Calculations with LDA in VASP yield the lattice parameter b and volume per atom of the 9 crystals of space group Pm that contain sulfur in the table. The mean atomic mass comes from the formula, not from the calculations.

```
crystal	b (Å)	volume per atom (Å³)	mean atomic mass (u)
Zn5Cd2HgS8	3.851	20.635	63.05
Zn8Cd2TeSe4S5	3.944	21.692	67.58
Ga4Se3S	3.675	22.690	68.48
Ge2TeS	3.949	23.463	76.23
CdFeSb2S2	3.697	19.738	79.32
HfSnSe2S2	3.648	22.941	86.54
In16Se5S7	3.970	24.844	87.73
PtSnSe2S2	3.704	20.545	89.31
HfSnTe2S2	3.701	26.513	102.75
```

The lattice parameter b of In16Se5S7, 3.970 Å, is the largest in the table, and that of HfSnSe2S2, 3.648 Å, is the smallest. The values of lattice parameter b and volume per atom in the table appear unrelated. The mean lattice parameter b is 3.684 Å for the 3 crystals that contain tin and 3.848 Å for all others. The lattice parameter b hardly separates CdFeSb2S2 from HfSnTe2S2, at 3.697 Å and 3.701 Å, while the volume per atom does, at 19.738 Å³ and 26.513 Å³.

These calculations say nothing about whether all the crystals can be made. Some of them exist only on paper.